Below are the mean nearest-neighbour distance and density for 13 crystals of space group Imm2, calculated with PBEsol as implemented in VASP 6.6.1.

| crystal | mean nearest-neighbour distance (Å) | density (g/cm³) |
|---|---|---|
| InB2PN2 | 1.6463 | 3.29 |
| Ga2MoB2 | 2.0287 | 6.95 |
| TaWC2 | 2.1925 | 14.94 |
| BaSrZnO3 | 2.1963 | 5.78 |
| Hf2TiCN2 | 2.1966 | 11.19 |
| MgHg2S3 | 2.4805 | 5.91 |
| CoCu3Pt3 | 2.4998 | 15.18 |
| ReSnTe2S2 | 2.5194 | 6.34 |
| TiTaAl8Co2 | 2.5727 | 5.46 |
| In3BiAsP | 2.6584 | 6.05 |
| Cs2TiBr2Cl4 | 2.6670 | 3.68 |
| NbSbAs2I2 | 2.6835 | 5.70 |
| Lu3CoPt2Bi3 | 2.7502 | 13.00 |

The mean nearest-neighbour distance spans from 1.6463 Å for InB2PN2 up to 2.7502 Å for Lu3CoPt2Bi3. In this table the mean nearest-neighbour distance and the density show no clear relation to each other. For BaSrZnO3 and Hf2TiCN2 the mean nearest-neighbour distance is practically the same (2.1963 Å and 2.1966 Å), whereas the density comes out at 5.78 g/cm³ and 11.19 g/cm³ respectively.